## Calculated band gap and formation energy of crystals that contain fluorine

The table lists the band gap and formation energy of 9 crystals that contain fluorine, as calculated with rev-vdW-DF2 in VASP.

| crystal | band gap (eV) | formation energy (eV/atom) |
|---|---|---|
| SrSiS2F2 (Pmn2_1) | 2.32 | −2.0739 |
| MgPbF4 (Pmn2_1) | 4.52 | −2.9472 |
| MgGeF4 (Pmn2_1) | 4.21 | −2.7905 |
| AgF2 (Pbca) | 0.00 | −1.2042 |
| BeGeF4 (Pnma) | 5.26 | −2.7412 |
| CuSn2SbF8 (P4mm) | 1.66 | −2.0332 |
| SiSnS2F2 (Pmn2_1) | 1.15 | −1.4677 |
| GeF2 (rutile) | 2.94 | −2.0435 |
| MgSnF4 (Pmn2_1) | 3.74 | −2.8902 |

Among the crystals listed, AgF2 has the highest formation energy, at −1.2042 eV/atom, and MgPbF4 the lowest, at −2.9472 eV/atom. Where the formation energy is higher, the band gap is, as a rule, smaller. An exception is formed by BeGeF4 and MgSnF4: the formation energy of BeGeF4 (−2.7412 eV/atom) is higher than that of MgSnF4 (−2.8902 eV/atom), yet its band gap (5.26 eV) is larger than that of MgSnF4 (3.74 eV). A mean formation energy of −2.8760 eV/atom is found for the 3 crystals that contain magnesium, compared with −1.9273 eV/atom for the remainder. When one element is replaced by its heavier group homologues, as in MgGeF4 −2.7905 eV/atom, MgSnF4 −2.8902 eV/atom, MgPbF4 −2.9472 eV/atom, the formation energy is found to decrease at each step.